The table lists change in volume per atom and maximum atomic spin moment for 15 point defects in crystals that contain iron, all calculated at the r2SCAN level with the unnamed code.

\begin{tabular}{lrrrr}
\hline
crystal & crystal structure & defect & change in volume (\%) & max. spin moment of an atom (μB) \\
\hline
FeCo & CsCl type & 6.25\% Sc & 1.949 & 3.08 \\
Fe & bcc & 6.25\% Pd & 2.082 & 2.90 \\
ThFe3 & R-3m & 11.1\% Hf & -1.639 & 2.76 \\
ScFeBi2O6 & R3 & 16.7\% Cl & 21.329 & 3.29 \\
Fe5Ni4Pt & P4/mmm & 20\% Mn & 1.973 & 3.61 \\
BaFeO3 & P6\_3/mmc & Co-doped, cell of 30 atoms & 0.477 & 3.81 \\
MnFeNi6 & Fm-3m & Pd-doped, cell of 32 atoms & 1.492 & 3.55 \\
ThFe2 & cubic Laves & 12.5\% Hf & -2.147 & 2.51 \\
FeIr4 & I4/m & Al-doped, cell of 30 atoms & 0.265 & 3.23 \\
FeCo2Si & Heusler & Sn-doped, cell of 32 atoms & 2.665 & 3.15 \\
FePS & P2\_1/c & 12.5\% Si & 0.915 & 1.13 \\
Sr2FeCuSO3 & P4/nmm & 12.5\% Y & -0.310 & 3.86 \\
Fe2As & P4/nmm & Pt-doped, cell of 24 atoms & 2.137 & 3.00 \\
GaFe3 & Cu3Au type & Co-doped, cell of 32 atoms & -0.116 & 2.62 \\
Fe3Ge & Fm-3m & Sb-doped, cell of 32 atoms & 1.815 & 2.75 \\
\hline
\end{tabular}

Here the change in volume per atom gives no useful hint about the maximum atomic spin moment. The 3 crystals that contain oxygen have a mean change in volume per atom of 7.165 %. The others average 0.949 %. The change in volume per atom ranges from -2.147 % for ThFe2 with 12.5% Hf to 21.329 % for ScFeBi2O6 with 16.7% Cl.